Point defects in crystals that contain nickel, calculated density of states near the Fermi level and change in volume per atom

The following density of states near the Fermi level and change in volume per atom values were obtained from VASP 6.6.1 calculations with PBEsol. The set comprised 8 point defects in crystals that contain nickel.

\begin{tabular}{lrrrr}
\hline
crystal & crystal structure & defect & DOS within 0.4 eV of the Fermi level (states/eV per atom) & change in volume (\%) \\
\hline
ScNi2 & cubic Laves & Co-doped, cell of 24 atoms & 0.86 & -0.189 \\
Al3Ni2 & R-3m & 7.14\% Cu & 0.66 & 0.354 \\
Al4Ni3 & R-3m & 8.33\% Au & 0.56 & 2.161 \\
Co2NiS4 & spinel & 12.5\% P & 0.56 & -0.145 \\
NiTe2 & CdI2 type & Pt-doped, cell of 27 atoms & 0.51 & 1.393 \\
CoNiSi2 & Pmn2\_1 & 25\% Zn & 0.34 & 2.758 \\
Co2NiPtSi4 & Pm & 6.25\% Al & 0.30 & 0.486 \\
Co3NiSi8 & Cmmm & Au-doped, cell of 24 atoms & 0.21 & 4.141 \\
\hline
\end{tabular}

A higher density of states near the Fermi level mostly went together with a smaller change in volume per atom. Al4Ni3 with 8.33% Au and Co2NiPtSi4 with 6.25% Al went against this trend. Al4Ni3 with 8.33% Au had the higher density of states near the Fermi level of the two (0.56 states/eV per atom against 0.30 states/eV per atom), yet its change in volume per atom was larger: 2.161 % against 0.486 %.

A mean change in volume per atom of 2.462 % was found for the 3 crystals that contain silicon, compared with 0.715 % for the remainder. The largest change in volume per atom in the table belonged to Au-doped Co3NiSi8, at 4.141 %, and the smallest to Co-doped ScNi2, at −0.189 %.